Table of density of states near the Fermi level, substitution energy and change in volume per atom across hafnium-doped crystals

For 13 hafnium-doped crystals we calculated the density of states near the Fermi level, substitution energy and change in volume per atom with r2SCAN, using the unnamed code. The results are collected in the table below.

| crystal | crystal structure | defect | DOS within 0.4 eV of the Fermi level (states/eV per atom) | substitution energy (eV) | change in volume (%) |
|---|---|---|---|---|---|
| TiCo2 | cubic Laves | Hf-doped, cell of 24 atoms | 1.310 | -0.1 | 1.3 |
| Nb3Si | Pm-3n | Hf-doped, cell of 32 atoms | 1.019 | 0.4 | 0.7 |
| TiSe | NiAs type | Hf-doped, cell of 36 atoms | 0.655 | 0.2 | 0.8 |
| ScInCu | P6_3/mmc | Hf-doped, cell of 36 atoms | 0.627 | 0.7 | -0.3 |
| ZrPdAs | P-62m | Hf-doped, cell of 27 atoms | 0.568 | 0.4 | -0.2 |
| Cu3SbSe4 | I-42m | Hf-doped, cell of 32 atoms | 0.398 | -3.0 | -0.5 |
| NiSi2 | fluorite | Hf-doped, cell of 24 atoms | 0.355 | 3.0 | 5.9 |
| Ti3Ta3Si2C4 | P3m1 | Hf-doped, cell of 48 atoms | 0.336 | -0.4 | 0.5 |
| ZrN | rock salt | Hf-doped, cell of 32 atoms | 0.309 | 0.1 | -0.2 |
| Ti3WC4 | R-3m | Hf-doped, cell of 32 atoms | 0.255 | 0.2 | 1.5 |
| ZrTiSi4 | Amm2 | Hf-doped, cell of 30 atoms | 0.248 | 0.0 | 1.4 |
| YC2 | I4/mmm | Hf-doped, cell of 24 atoms | 0.246 | 1.2 | -3.1 |
| ZrTe | WC type | Hf-doped, cell of 36 atoms | 0.220 | 0.6 | -0.2 |

The substitution energy spans a range from -3.0 eV for Hf-doped Cu3SbSe4 up to 3.0 eV for Hf-doped NiSi2. In this table, substitution energy and density of states near the Fermi level show no clear relation to each other.

The pure elements serve as the source and sink for exchanged atoms, and all defects are neutral.